Calculated minimum optical phonon frequency, maximum zone-centre phonon frequency without LO shift and minimum direct gap for crystals of space group I-4m2

I ran r2SCAN calculations in GPAW on 13 crystals of space group I-4m2 to get their minimum optical phonon frequency, maximum zone-centre phonon frequency without LO shift and minimum direct gap. The table gives the results. Unlike the other columns, the mean atomic mass needs no calculation, since the formula fixes it.

```json
[
  {"crystal": "Y2H2C", "mean atomic mass (u)": 38.37, "min. optical phonon at Γ (cm⁻¹)": 131.7, "max. phonon at Γ, no LO shift (cm⁻¹)": 1524, "minimum direct gap (eV)": 1.513},
  {"crystal": "B3AsP2", "mean atomic mass (u)": 28.22, "min. optical phonon at Γ (cm⁻¹)": 220.5, "max. phonon at Γ, no LO shift (cm⁻¹)": 794, "minimum direct gap (eV)": 1.260},
  {"crystal": "SiGe", "mean atomic mass (u)": 50.36, "min. optical phonon at Γ (cm⁻¹)": 90.9, "max. phonon at Γ, no LO shift (cm⁻¹)": 479, "minimum direct gap (eV)": 0.766},
  {"crystal": "SiGe2", "mean atomic mass (u)": 57.78, "min. optical phonon at Γ (cm⁻¹)": 88.8, "max. phonon at Γ, no LO shift (cm⁻¹)": 410, "minimum direct gap (eV)": 0.735},
  {"crystal": "AlIn2As3", "mean atomic mass (u)": 80.23, "min. optical phonon at Γ (cm⁻¹)": 50.4, "max. phonon at Γ, no LO shift (cm⁻¹)": 350, "minimum direct gap (eV)": 0.800},
  {"crystal": "Al2GaSb3", "mean atomic mass (u)": 81.49, "min. optical phonon at Γ (cm⁻¹)": 62.8, "max. phonon at Γ, no LO shift (cm⁻¹)": 338, "minimum direct gap (eV)": 1.080},
  {"crystal": "Al2InSb3", "mean atomic mass (u)": 89.01, "min. optical phonon at Γ (cm⁻¹)": 51.0, "max. phonon at Γ, no LO shift (cm⁻¹)": 327, "minimum direct gap (eV)": 1.246},
  {"crystal": "In3As2P", "mean atomic mass (u)": 87.55, "min. optical phonon at Γ (cm⁻¹)": 52.6, "max. phonon at Γ, no LO shift (cm⁻¹)": 304, "minimum direct gap (eV)": 0.375},
  {"crystal": "ZnCd2SeS2", "mean atomic mass (u)": 72.22, "min. optical phonon at Γ (cm⁻¹)": 42.0, "max. phonon at Γ, no LO shift (cm⁻¹)": 298, "minimum direct gap (eV)": 1.472},
  {"crystal": "Cd2HgS3", "mean atomic mass (u)": 86.93, "min. optical phonon at Γ (cm⁻¹)": 31.8, "max. phonon at Γ, no LO shift (cm⁻¹)": 282, "minimum direct gap (eV)": 0.912},
  {"crystal": "Zn3Te2Se", "mean atomic mass (u)": 88.39, "min. optical phonon at Γ (cm⁻¹)": 55.3, "max. phonon at Γ, no LO shift (cm⁻¹)": 206, "minimum direct gap (eV)": 1.630},
  {"crystal": "Zn2HgTe2Se", "mean atomic mass (u)": 110.92, "min. optical phonon at Γ (cm⁻¹)": 28.1, "max. phonon at Γ, no LO shift (cm⁻¹)": 188, "minimum direct gap (eV)": 0.684},
  {"crystal": "ZnCd2Te3", "mean atomic mass (u)": 112.17, "min. optical phonon at Γ (cm⁻¹)": 35.6, "max. phonon at Γ, no LO shift (cm⁻¹)": 173, "minimum direct gap (eV)": 1.287}
]
```

As a rule, a higher maximum zone-centre phonon frequency without LO shift goes with a higher minimum optical phonon frequency in this table. Compare AlIn2As3 with Zn3Te2Se: the first has the higher maximum zone-centre phonon frequency without LO shift (350 cm⁻¹ against 206 cm⁻¹) and still the lower minimum optical phonon frequency (50.4 cm⁻¹ against 55.3 cm⁻¹).